Sheets that contain tin: mean nearest-neighbour distance and minimum direct gap

Calculations with PBE+D3(BJ) in SIESTA gave the mean nearest-neighbour distance and minimum direct gap of 9 sheets that contain tin. The table shows the results.

```
crystal            form  mean nearest-neighbour distance (Å)  minimum direct gap (eV)
BaSn2PbF8  single layer                                2.263                     4.55
SnO2       single layer                                2.145                     2.83
MgSnBr6    single layer                                2.671                     1.91
CdSnBr6    single layer                                2.686                     1.84
ZnSnBr6    single layer                                2.639                     1.83
HgSnBr6    single layer                                2.692                     1.73
SnS2           4 layers                                2.610                     1.59
SnSe2          3 layers                                2.759                     0.94
Sn3Se5S        2 layers                                2.697                     0.77
```

In this table, the mean nearest-neighbour distance of SnSe2 is the largest, at 2.759 Å. That of SnO2 is the smallest, at 2.145 Å. There is an inverse trend between the minimum direct gap and the mean nearest-neighbour distance. Crystals with a larger minimum direct gap mostly show a smaller mean nearest-neighbour distance. CdSnBr6 and SnS2 break the pattern. The minimum direct gap is 1.84 eV for CdSnBr6 and 1.59 eV for SnS2. The mean nearest-neighbour distance is 2.686 Å for CdSnBr6 and 2.610 Å for SnS2, so that of CdSnBr6 is larger.